The table below collects the mean nearest-neighbour distance, band gap, formation energy and density for 6 crystals of space group P6/mmm that contain arsenic, computed with PBE in VASP.

| crystal | mean nearest-neighbour distance (Å) | band gap (eV) | formation energy (eV/atom) | density (g/cm³) |
|---|---|---|---|---|
| KAs4ClO6 | 2.09 | 3.1 | −1.35 | 3.44 |
| KAs4BrO6 | 2.10 | 2.7 | −1.34 | 3.71 |
| KAs4IO6 | 2.11 | 2.3 | −1.31 | 3.90 |
| BaAsP | 2.87 | 0.0 | −0.67 | 4.92 |
| BaAs2 | 2.98 | 0.0 | −0.75 | 5.44 |
| Cs2Cd3As2Se | 3.14 | 0.0 | 0.03 | 2.79 |

On the whole, mean nearest-neighbour distance and formation energy go up together, in the sense that crystals whose mean nearest-neighbour distance is larger mostly have a higher formation energy. Not every pair fits. With 2.98 Å, BaAs2 has a larger mean nearest-neighbour distance than BaAsP (2.87 Å), and still its formation energy of −0.75 eV/atom is lower than that of BaAsP, −0.67 eV/atom. If we look down the mean nearest-neighbour distance column, Cs2Cd3As2Se has the largest mean nearest-neighbour distance, 3.14 Å, while KAs4ClO6 has the smallest mean nearest-neighbour distance, 2.09 Å. Swap one element for the next one down its group, keep the rest, and the mean nearest-neighbour distance increases at every step: KAs4ClO6 2.09 Å, KAs4BrO6 2.10 Å, KAs4IO6 2.11 Å. Keep in mind that PBE tends to give band gaps smaller than the measured values. Some of these crystals exist only on paper, and calculations of this kind cannot tell whether all of them can be made.